## Calculated density, band gap and mean nearest-neighbour distance of crystals with the fluorite structure that contain fluorine

For 6 crystals with the fluorite structure that contain fluorine, the density, band gap and mean nearest-neighbour distance below were calculated with r2SCAN in VASP.

| crystal | density (g/cm³) | band gap (eV) | mean nearest-neighbour distance (Å) |
|---|---|---|---|
| BaF2 | 4.83 | 7.278 | 2.70 |
| SrF2 | 4.28 | 7.564 | 2.51 |
| CaF2 | 3.20 | 7.981 | 2.36 |
| TiF2 | 4.19 | 1.217 | 2.23 |
| MgF2 | 3.51 | 7.372 | 2.12 |
| BeF2 | 3.38 | 7.341 | 1.96 |

Where the density is higher, the mean nearest-neighbour distance tends to be larger as well. An exception: MgF2 has a higher density than CaF2 (3.51 g/cm³ against 3.20 g/cm³), and still its mean nearest-neighbour distance of 2.12 Å is smaller than that of CaF2, 2.36 Å. The mean nearest-neighbour distance grows at every step along BeF2 1.96 Å, MgF2 2.12 Å, CaF2 2.36 Å, SrF2 2.51 Å, BaF2 2.70 Å, where one element moves down its group.